# Results for films with (111) faces: surface energy and mean nearest-neighbour distance

Here we look at 14 films with (111) faces. For each one the table gives surface energy and mean nearest-neighbour distance, calculated with SevenNet-l3i5 using SevenNet 0.13.0.

| crystal | crystal structure | film | surface energy (J/m²) | mean nearest-neighbour distance (Å) |
|---|---|---|---|---|
| W(111) | bcc | 5.5 Å | 5.72 | 2.5979 |
| Ni(111) | fcc | 14.0 Å | 1.94 | 2.4788 |
| Co(111) | fcc | 8.0 Å | 1.89 | 2.4459 |
| NbCo3(111) | Cu3Au type | 10.3 Å | 1.75 | 2.5388 |
| Fe3Pt(111) | Cu3Au type | 8.5 Å | 1.58 | 2.4826 |
| Rh(111) | fcc | 15.3 Å | 1.56 | 2.7011 |
| Cu(111) | fcc | 10.3 Å | 1.39 | 2.5545 |
| FePd3(111) | Cu3Au type | 6.6 Å | 1.32 | 2.6501 |
| NiCu2(111) | fluorite | 9.5 Å | 1.07 | 2.3348 |
| Ti3Ag(111) | Cu3Au type | 4.7 Å | 1.06 | 2.6341 |
| Au(111) | fcc | 7.1 Å | 0.75 | 2.9487 |
| CaF2(111) | fluorite | 12.5 Å | 0.38 | 2.3703 |
| Sr3Ca(111) | Cu3Au type | 3.4 Å | 0.24 | 4.1693 |
| SnF2(111) | fluorite | 6.7 Å | -0.01 | 2.2601 |

We find no clear trend connecting surface energy and mean nearest-neighbour distance for these crystals. Sr3Ca(111) has the largest mean nearest-neighbour distance in the table, 4.1693 Å. At the other end, SnF2(111) has the smallest mean nearest-neighbour distance, 2.2601 Å.